The table lists maximum shift of a host atom and outward shift of the neighbours for 6 point defects in crystals that contain antimony, all calculated with r2SCAN in the unnamed code.

| crystal | crystal structure | defect | max. shift of a host atom (Å) | mean outward shift of neighbours (Å) |
|---|---|---|---|---|
| Ga6Sb3As2P | Cm | Ga vacancy (site 2 of 6), cell of 23 atoms | 0.4 | -0.24 |
| GaInSb2 | R3m | Sb-on-Ga antisite (site 1 of 2), cell of 32 atoms | 0.3 | 0.22 |
| AlGaInSb3 | Cm | Ga-on-In antisite, cell of 36 atoms | 0.1 | -0.13 |
| CdSbO3 | R3 | Sb vacancy (site 1 of 2), cell of 29 atoms | 2.7 | 0.03 |
| Ga6SbAsP4 | C222 | As-on-Ga antisite (next to 4 P), cell of 48 atoms | 0.2 | 0.14 |
| AlIn6Sb7 | R3 | Al-on-In antisite (site 2 of 2), cell of 42 atoms | 0.1 | -0.13 |

Of the crystals listed, 3 contain indium. Their mean maximum shift of a host atom was 0.2 Å, that of the others 1.1 Å. Sorting by outward shift of the neighbours gave no clear order in maximum shift of a host atom.